## Surface energy and mean nearest-neighbour distance across films with (010) faces

Below are 10 films with (010) faces. For each one, the table shows the surface energy and mean nearest-neighbour distance that come out of our EAM calculations in LAMMPS.

\begin{tabular}{lrrrr}
\hline
crystal & crystal structure & film & surface energy (J/m²) & mean nearest-neighbour distance (Å) \\
\hline
NiCu2Pt(010) & Cm & 4.0 Å & 2.41 & 2.5003 \\
TiTa(010) & Cmmm & 18.6 Å & 1.65 & 2.8181 \\
Fe3CoNiPt(010) & Amm2 & 3.7 Å & 2.21 & 2.5001 \\
CoCuAg(010) & P2\_1/m & 4.0 Å & 1.51 & 2.5053 \\
TaW3(010) & Cmmm & 6.8 Å & 2.40 & 2.7388 \\
ZrNi(010) & Cmcm & 14.8 Å & 2.03 & 2.6218 \\
AgAu2Pt3(010) & Amm2 & 5.5 Å & 1.69 & 2.6249 \\
FeCo(010) & Cmme & 8.1 Å & 1.75 & 2.4352 \\
TaW6(010) & Fmmm & 9.0 Å & 2.47 & 2.7309 \\
WMo2(010) & Cmmm & 20.0 Å & 2.46 & 2.7225 \\
\hline
\end{tabular}

If we scan the mean nearest-neighbour distance column, TiTa(010) comes out on top and FeCo(010) ends up at the bottom. In this table, mean nearest-neighbour distance and surface energy don't track each other in any clear way. Compare Fe3CoNiPt(010) and CoCuAg(010). Their mean nearest-neighbour distance is nearly equal (2.5001 Å and 2.5053 Å), while their surface energy is clearly apart (2.21 J/m² and 1.51 J/m²).